### Calculated band gap on the k-point mesh and maximum atomic spin moment of crystals of space group P2_12_12_1 that contain oxygen

We calculated the band gap on the k-point mesh and maximum atomic spin moment of 12 crystals of space group P2_12_12_1 that contain oxygen with r2SCAN in VASP and list the results below. All structures were first relaxed with PBE+U and then used for these calculations. A gap below 0.1 eV counts as zero.

| crystal | gap on the k-point mesh (eV) | max. spin moment of an atom (μB) |
|---|---|---|
| MnCoAg2O3 | 0.2 | 4.4 |
| Cs2RbMnO3 | 0.8 | 3.5 |
| CsFeBO3 | 1.0 | 3.6 |
| RbKFeO2 | 1.4 | 3.5 |
| NaLiNi2O3 | 1.2 | 1.6 |
| RbSrVO4 | 3.9 | 0.0 |
| CsRbMnO2 | 0.3 | 4.2 |
| Na2MnFeO3 | 0.0 | 4.4 |
| NaTlNi2O3 | 1.0 | 1.6 |
| NaNiGeO4 | 1.5 | 2.0 |
| CaCrRhO4 | 0.3 | 2.0 |
| NaLiCo2O3 | 0.9 | 2.5 |

A mean maximum atomic spin moment of 4.1 μB is found for the 4 crystals that contain manganese, compared with 2.1 μB for all others. Crystals with a larger maximum atomic spin moment tend to have a smaller band gap on the k-point mesh.

Compared with CaCrRhO4, CsFeBO3 has a larger maximum atomic spin moment (3.6 μB against 2.0 μB) but a larger band gap on the k-point mesh (1.0 eV against 0.3 eV), contrary to the trend. A further exception is RbKFeO2, which has a larger maximum atomic spin moment than NaTlNi2O3 (3.5 μB against 1.6 μB) but a larger band gap on the k-point mesh (1.4 eV against 1.0 eV).